Computed mean nearest-neighbour distance, density and band gap for a set of crystals that contain hafnium

Listed below are the mean nearest-neighbour distance, density and band gap of 8 crystals that contain hafnium, each of them calculated at the PBEsol+U level with the unnamed plane-wave code.

| crystal | mean nearest-neighbour distance (Å) | density (g/cm³) | band gap (eV) |
|---|---|---|---|
| BaSrHfTiO6 (Pmmm) | 2.1563 | 6.9 | 2.638 |
| Zr2HfTiO8 (P-4m2) | 2.0315 | 6.9 | 2.818 |
| ZrHf2TiO8 (C222) | 2.0087 | 6.5 | 3.267 |
| Hf2TiNbO8 (C2/m) | 2.0062 | 7.2 | 1.714 |
| ZrHfTi2O8 (C222) | 1.9855 | 5.3 | 2.708 |
| ZrHf2TiO8 (I-4) | 1.9772 | 8.0 | 3.712 |
| HfTiO4 (P2_1/c) | 1.9757 | 7.0 | 2.472 |
| ZrHfTiGeO8 (P2) | 1.9352 | 5.7 | 3.235 |

Within this set, BaSrHfTiO6 has the largest mean nearest-neighbour distance, at 2.1563 Å, whereas ZrHfTiGeO8 has the smallest mean nearest-neighbour distance, at 1.9352 Å. For the crystals considered here, knowing the band gap says little about the mean nearest-neighbour distance, as no consistent relation between them can be seen.